For 6 crystals of space group Pmm2, the table reports the formation energies. These are calculated values: VASP 6.6.1 was used with PBEsol throughout. The mean atomic mass needs no calculation. It is given by the formula of each crystal.

| crystal | formation energy (eV/atom) | mean atomic mass (u) |
|---|---|---|
| KVTeO | -1.11 | 58 |
| Hf2WMoSi4 | -0.35 | 94 |
| MgZr2PbS6 | -1.14 | 61 |
| TiVGe2 | -0.37 | 61 |
| GaIn5BiP5 | -0.13 | 84 |
| NaLaZr2O6 | -3.26 | 44 |

Crystals with a higher mean atomic mass mostly have a higher formation energy as well, though not in every case. Hf2WMoSi4 and GaIn5BiP5 go against this tendency. The mean atomic mass of Hf2WMoSi4 (94 u) is higher than that of GaIn5BiP5 (84 u), yet its formation energy (-0.35 eV/atom) is lower than the formation energy of GaIn5BiP5 (-0.13 eV/atom). GaIn5BiP5 has the highest formation energy in this set, -0.13 eV/atom, while NaLaZr2O6 has the lowest, -3.26 eV/atom.